What follows is a table of 11 films that contain carbon, each given with its ionisation energy, surface energy and minimum direct gap. None of these figures was measured: they come from calculations with r2SCAN, carried out in VASP.

| crystal | crystal structure | film | ionisation energy (eV) | surface energy (J/m²) | minimum direct gap (eV) |
|---|---|---|---|---|---|
| GePb3C2(11-20) | P3m1 | 5.9 Å | 4.2 | -0.027 | 0.587 |
| KCSN(010) | Pbcm | 9.9 Å | 6.2 | 0.214 | 4.776 |
| Na2PtC2(11-20) | P-3m1 | 4.5 Å | 2.8 | 0.471 | 0.954 |
| KSrCO3F(11-20) | P-6m2 | 10.5 Å | 5.7 | 0.504 | 4.303 |
| RbSrCO3F(11-20) | P-6m2 | 7.9 Å | 5.5 | 0.516 | 4.188 |
| Si3Ge2C(11-20) | P3m1 | 3.6 Å | 5.1 | 0.590 | 0.886 |
| MgCd2C3N6(010) | C2/m | 5.2 Å | 5.1 | 0.627 | 2.619 |
| Si2Ge2SnC(11-20) | P3m1 | 3.8 Å | 5.1 | 0.967 | 0.990 |
| Si6GeC(11-20) | R3m | 3.7 Å | 5.2 | 0.987 | 0.950 |
| Al2CO(11-20) | P-6m2 | 8.6 Å | 5.3 | 1.390 | 2.949 |
| ZrSiC2(11-20) | R3m | 6.6 Å | 3.6 | 1.450 | 1.088 |

The highest ionisation energy in the table belongs to KCSN(010) (6.2 eV), the lowest to Na2PtC2(11-20) (2.8 eV). Crystals with a higher ionisation energy tend, on the whole, to have a larger minimum direct gap as well.

One departure from the rule concerns Si3Ge2C(11-20) and ZrSiC2(11-20). Although Si3Ge2C(11-20) has the higher ionisation energy (5.1 eV, compared with 3.6 eV), its minimum direct gap of 0.886 eV is smaller than the 1.088 eV of ZrSiC2(11-20). Similar ionisation energies of 5.2 eV and 5.3 eV conceal a clear difference in minimum direct gap between Si6GeC(11-20) and Al2CO(11-20): 0.950 eV compared with 2.949 eV.